For 9 crystals of space group I4/mmm, I ran SevenNet-l3i5 calculations in SevenNet 0.13.0 and collected the elastic constant C13, elastic constant C33, elastic constant C44 and Young's modulus in the table below.

```
crystal	C13 (GPa)	C33 (GPa)	C44 (GPa)	Young's modulus (GPa)
Pb3SeS2	19.48	110	7.6	49.66
Cs2RbBr3	3.81	23	1.1	8.51
YSc2InN4	122.31	311	105.4	250.18
Cs2RbI3	2.57	19	0.8	6.81
Cs2RbF3	11.44	36	9.6	27.86
Cs2RbCl3	1.41	24	1.3	9.58
FeNi2	223.15	296	115.5	169.91
ThMn2Ge2	74.85	110	44.9	109.51
TmAg2B2C	143.61	295	6.3	61.26
```

Cs2RbI3 sits at the low end with a Young's modulus of 6.81 GPa, and YSc2InN4 at the high end with 250.18 GPa. There is a tendency for the elastic constant C33 to be higher where the Young's modulus is higher. Compare ThMn2Ge2 with TmAg2B2C: at 109.51 GPa against 61.26 GPa, the Young's modulus of ThMn2Ge2 is higher, while its elastic constant C33 of 110 GPa is lower than the 295 GPa of TmAg2B2C. For Cs2RbF3 27.86 GPa, Cs2RbCl3 9.58 GPa, Cs2RbBr3 8.51 GPa, Cs2RbI3 6.81 GPa, where only one element moves down the group, the Young's modulus goes down each time. The 4 crystals that contain rubidium have a mean Young's modulus of 13.19 GPa, against 128.10 GPa for the rest.